For 7 point defects in crystals that contain germanium, the outward shift of the neighbours and defect formation energy were calculated with PET-OMat-S using UPET, and the results are collected in the table below.

| crystal | crystal structure | defect | mean outward shift of neighbours (Å) | defect formation energy (eV) |
|---|---|---|---|---|
| Pt2SiGe | Pm | Ge-on-Si antisite (site 4 of 4), cell of 32 atoms | 0.06 | 0.4 |
| Si3Ge4Sn | Pm | Ge-on-Si antisite (next to 1 Ge and 3 Si), cell of 32 atoms | 0.05 | -0.1 |
| Si4GeSnN8 | R3m | N vacancy (next to 3 Si and 1 Sn), cell of 27 atoms | 0.01 | 2.4 |
| Co3PtSi3Ge | R3 | Co-on-Pt antisite, cell of 32 atoms | -0.07 | -0.5 |
| SiGe5N8 | Pm | N vacancy (site 7 of 8), cell of 27 atoms | -0.09 | 2.3 |
| SiGe2 | Pmn2_1 | Si vacancy (site 1 of 2), cell of 23 atoms | -0.19 | 2.5 |
| Ge3Sn | P3m1 | Sn vacancy (next to 1 Ge and 3 Sn), cell of 35 atoms | -0.58 | 0.0 |

The largest outward shift of the neighbours in the table belongs to the Ge-on-Si antisite in Pt2SiGe, at 0.06 Å, and the smallest to the Sn vacancy in Ge3Sn, at -0.58 Å. Within this set, knowing the outward shift of the neighbours of a crystal says little about its defect formation energy. Defect energies are given for neutral defects, with atoms exchanged with the pure elements.